Table of volume per atom, density and formation energy for crystals that contain gallium

We ran PBEsol calculations in VASP 6.6.1 on 17 crystals that contain gallium, and the table shows the resulting volume per atom, density and formation energy. The mean atomic mass is not a result of the calculations but follows directly from the chemical formula.

| crystal | structure | volume per atom (Å³) | mean atomic mass (u) | density (g/cm³) | formation energy (eV/atom) |
|---|---|---|---|---|---|
| GaAlN2 | Ima2 | 10.9 | 31.18 | 4.74 | -1.057 |
| Al4Ga2Sb5N | P3m1 | 26.1 | 72.52 | 4.61 | 0.036 |
| Al2Ga4SbAs5 | Pm | 23.8 | 69.10 | 4.82 | -0.283 |
| V2GaInO8 | P-1 | 10.4 | 34.53 | 5.52 | -2.123 |
| Ga3InBi2N6 | P31m | 14.7 | 68.83 | 7.78 | 0.098 |
| Y2Sc2GaN5 | C2/m | 12.2 | 40.75 | 5.53 | -1.521 |
| Al2GaIn3Sb3As3 | Pm | 28.5 | 88.18 | 5.13 | -0.151 |
| Al2GaP3 | I-4m2 | 20.4 | 36.10 | 2.94 | -0.514 |
| AlGa3Sb2As2 | Amm2 | 25.7 | 78.69 | 5.09 | -0.195 |
| Ga3SbAs4 | P3m1 | 25.1 | 78.83 | 5.22 | -0.084 |
| AlGaBi2 | Pmc2_1 | 31.8 | 128.67 | 6.71 | 0.096 |
| Ba3NbGa3Si2O14 | P321 | 14.2 | 43.23 | 5.04 | -2.715 |
| Al2Ga2Sb3P | R3m | 26.8 | 73.71 | 4.57 | -0.133 |
| GaInAs2 | Pm | 25.4 | 83.60 | 5.47 | -0.226 |
| GaInS3 | I4/mcm | 19.7 | 56.14 | 4.72 | -0.186 |
| Ga5Sb4As | R3m | 27.4 | 91.06 | 5.52 | -0.140 |
| Ga2Ni9Ge | P-3m1 | 11.0 | 61.69 | 9.33 | -0.330 |

Ga3InBi2N6 shows the highest formation energy in this set, 0.098 eV/atom, and Ba3NbGa3Si2O14 the lowest, -2.715 eV/atom. The formation energy and the mean atomic mass broadly move together here, with a higher formation energy typically paired with a higher mean atomic mass. Ga3InBi2N6 and Al2GaIn3Sb3As3 break the pattern: Ga3InBi2N6 has the higher formation energy of the two (0.098 eV/atom versus -0.151 eV/atom), and still its mean atomic mass (68.83 u) is lower than that of Al2GaIn3Sb3As3 (88.18 u).